**Table of volume per atom, density and band gap for crystals of space group P4/mmm**

We consider 10 crystals of space group P4/mmm. Their volume per atom, density and band gap were computed in CP2K at the PBE+D3(BJ) level and are listed below.

```
crystal   volume per atom (Å³)  density (g/cm³)  band gap (eV)
CsRbF2                    25.6            4.159            5.2
Cs2KTeH                   37.8            3.814            1.6
RbPbIBr2                  43.9            4.381            1.2
RbGeIBr2                  35.4            4.175            0.2
RbSnIBr2                  41.6            3.915            0.2
Li2AgN                    15.3            3.688            0.1
BaCdO2                    18.1            6.454            0.0
CuPbPF                    18.9            7.043            0.0
SrSnPb2                   30.5            8.444            0.0
CuGePF                    14.7            5.264            0.0
```

- The density and the band gap tend to move in opposite directions. Where the density is higher, the band gap is mostly smaller.
- CsRbF2 is an exception. Its density is higher than that of Li2AgN (4.159 g/cm³ against 3.688 g/cm³). Yet its band gap, 5.2 eV, is larger than that of Li2AgN, 0.1 eV.
- Take CsRbF2, with a density of 4.159 g/cm³, and RbGeIBr2, with 4.175 g/cm³. The two are close. The band gap, at 5.2 eV and 0.2 eV, is not.

Calculated with PBE+D3(BJ), band gaps are usually too small relative to measurement.